These are calculated values, not measured ones: band gaps for 11 crystals that contain zinc, computed with PBE using FLEUR. These runs start from structures that had already been relaxed with PBEsol. The mean atomic mass is given by the composition, so it does not come out of the calculations.

| crystal | structure | band gap (eV) | mean atomic mass (u) |
|---|---|---|---|
| LaZnNi4 | P-6m2 | 0.000 | 73.2 |
| CaZn3Cu2 | Cmmm | 0.000 | 60.6 |
| LiZnAs | half-Heusler | 0.752 | 49.1 |
| ZnCu3O4 | Pmmm | 0.000 | 40.0 |
| Mg2Zn3O5 | I-4m2 | 1.458 | 32.5 |
| ZnS3 | P-4m2 | 0.000 | 40.4 |
| Mg4Zn3O7 | R-3m | 2.835 | 29.0 |
| Mg3ZnO4 | Pm-3m | 2.329 | 25.3 |
| Zn6TeS5 | P3m1 | 0.234 | 56.7 |
| ScZnInC2 | P-4m2 | 0.447 | 49.8 |
| Mn6ZnAgC2 | P4/mmm | 0.000 | 52.7 |

There is a tendency for the mean atomic mass to be lower where the band gap is larger. An exception to this is Zn6TeS5 compared with ZnCu3O4. Its band gap is larger (0.234 eV against 0.000 eV), and still its mean atomic mass (56.7 u) is higher than that of ZnCu3O4 (40.0 u). Split the table into the 3 crystals that contain magnesium and the others: the mean band gap is 2.207 eV for the first group and 0.179 eV for the second.